### Calculated net spin moments per atom for crystals that contain nickel

We calculated the net spin moments per atom of 14 crystals that contain nickel with LDA, using FLEUR. The table shows the results. Before these calculations, the structures were relaxed with a different method, r2SCAN. The mean atomic mass was not calculated with the method above. It follows from the chemical formula.

| crystal | structure | mean atomic mass (u) | net moment per atom (μB) |
|---|---|---|---|
| Al5CoNi3Cu | P4mm | 43.35 | 0.01 |
| AlNiCu3 | Cm | 55.26 | 0.00 |
| Fe7Ni2 | P-31m | 56.48 | 2.02 |
| MnNi | P4/mmm | 56.82 | 0.00 |
| FeNi3 | Cu3Au type | 57.98 | 1.16 |
| Co7Ni2 | P-31m | 58.88 | 1.36 |
| CsNiCl3 | P6_3/mmc | 59.59 | 0.40 |
| GaNi3 | Cu3Au type | 61.45 | 0.00 |
| Ga2Ni9Ge | P-3m1 | 61.69 | 0.00 |
| CoNiSe2 | R-3m | 68.89 | 0.13 |
| MnFeNiPd | P4mm | 68.97 | 1.86 |
| Fe6NiPt | P4/mmm | 73.61 | 2.10 |
| Ni2Rh7 | P-31m | 93.08 | 0.00 |
| Al2Ni2Cu3Pt3 | Pm | 94.72 | 0.06 |

No clear connection between the net spin moment per atom and the mean atomic mass can be seen in this table. For the 4 crystals that contain iron, the mean net spin moment per atom comes to 1.79 μB. The remaining crystals have a mean of 0.20 μB.